Table of point defects in crystals that contain aluminium with their maximum shift of a host atom, defect formation energy and outward shift of the neighbours

Below you'll find maximum shift of a host atom, defect formation energy and outward shift of the neighbours for 9 point defects in crystals that contain aluminium. These are calculated values (MACE-MPA-0, run in MACE).

```
crystal,crystal structure,defect,max. shift of a host atom (Å),defect formation energy (eV),mean outward shift of neighbours (Å)
AlGaO3,R3c,"Al vacancy, cell of 39 atoms",0.21,12.01,0.153
Al5GaIn2N8,P3m1,"Al vacancy (site 4 of 5), cell of 47 atoms",0.44,8.11,0.373
AlP,zinc blende,"P vacancy, cell of 53 atoms",0.34,3.48,-0.340
AlInAsP,Pmm2,"P vacancy, cell of 31 atoms",0.62,2.56,-0.314
BaAl4PbTe8,P422,"Te vacancy, cell of 27 atoms",0.43,2.43,-0.098
Al5Co4Pt,P4/mmm,"Co-on-Al antisite (site 3 of 3), cell of 40 atoms",0.05,1.69,-0.013
Al2GaAs2P,P3m1,"As-on-Ga antisite, cell of 24 atoms",0.06,1.59,0.053
Li5AlAgSn,R3m,"Ag-on-Sn antisite, cell of 32 atoms",0.07,0.68,0.002
AlGa2As2P,Imm2,"Ga-on-Al antisite, cell of 30 atoms",0.02,0.33,0.009
```

The Al vacancy in AlGaO3 has the highest defect formation energy in the table (12.01 eV), and the Ga-on-Al antisite in AlGa2As2P has the lowest defect formation energy (0.33 eV). There is a general tendency for the defect formation energy to be higher where the maximum shift of a host atom is larger, with some exceptions. A case that breaks the pattern is the P vacancy in AlInAsP. Its maximum shift of a host atom is larger than that of the Al vacancy in AlGaO3 (0.62 Å vs. 0.21 Å), and still its defect formation energy is lower, 2.56 eV against 12.01 eV for the Al vacancy in AlGaO3. For the 4 crystals that contain gallium, the mean defect formation energy is 5.51 eV. For all the others it is 2.17 eV. For the defect energies, the atoms are taken from or given to the pure elements, and the defects carry no charge.